**Mean nearest-neighbour distance and shear modulus of crystals of space group Pm-3**

Take 12 crystals of space group Pm-3. Their mean nearest-neighbour distance and shear modulus, as listed below, were obtained from PET-OMAD-S calculations in UPET.

| crystal | mean nearest-neighbour distance (Å) | shear modulus (GPa) |
|---|---|---|
| Nb6AlP | 2.588 | 65.1 |
| Nb6AuPt | 2.634 | 67.1 |
| Nb6SnSb | 2.694 | 68.1 |
| Ta6AlPt | 2.638 | 86.8 |
| AgPtMo6 | 2.556 | 90.6 |
| CuPtMo6 | 2.477 | 103.4 |
| GaMo6Bi | 2.521 | 110.3 |
| TaW7 | 2.599 | 121.6 |
| GaMo6As | 2.525 | 123.8 |
| GaMo6Sb | 2.531 | 124.3 |
| GaMo6P | 2.488 | 127.2 |
| Mo6SiGe | 2.501 | 128.9 |

Nb6SnSb has the largest mean nearest-neighbour distance here, 2.694 Å. CuPtMo6 has the smallest, 2.477 Å. The shear modulus and the mean nearest-neighbour distance tend to go opposite ways. A higher shear modulus usually comes with a smaller mean nearest-neighbour distance. There can be exceptions. Compare GaMo6Sb with CuPtMo6. The shear modulus is 124.3 GPa for GaMo6Sb and 103.4 GPa for CuPtMo6. The mean nearest-neighbour distance is 2.531 Å for GaMo6Sb and 2.477 Å for CuPtMo6. So here the trend breaks, since the mean nearest-neighbour distance of GaMo6Sb is larger. Ta6AlPt and Nb6AlP are another case. Compare the shear modulus first: 86.8 GPa for Ta6AlPt and 65.1 GPa for Nb6AlP. So Ta6AlPt has the higher shear modulus. Now the mean nearest-neighbour distance: 2.638 Å for Ta6AlPt and 2.588 Å for Nb6AlP. So the mean nearest-neighbour distance of Ta6AlPt is larger, which goes against the tendency.